The table below lists the effective electron mass, minimum direct gap and effective hole mass of 6 crystals that contain selenium, calculated with SCAN in VASP. Prior to these calculations, the geometries were relaxed using another method, r2SCAN+D3(BJ). The column with the mean atomic mass is derived from the formula, not from the calculated results. Whether each of these crystals can be made is not settled by calculations like these, and some exist only on paper.

| crystal | structure | electron mass (mₑ) | minimum direct gap (eV) | hole mass (mₑ) | mean atomic mass (u) |
|---|---|---|---|---|---|
| BiSb3Te2Se4 | Pm | 0.119 | 0.53 | 0.3 | 114.53 |
| Ga2In2Se3S | P3m1 | 0.148 | 0.97 | 0.3 | 79.76 |
| GeSn2Se6 | C2/m | 0.327 | 0.49 | 0.4 | 87.10 |
| Sn3Se4S2 | P3m1 | 0.366 | 1.24 | 0.6 | 81.79 |
| MoSeS | P6_3mc | 0.588 | 1.61 | 0.8 | 68.99 |
| W2Mo2TeSe7 | Pm | 0.711 | 1.22 | 1.0 | 103.33 |

Where a crystal has a larger effective electron mass than another, its effective hole mass is in most cases larger as well.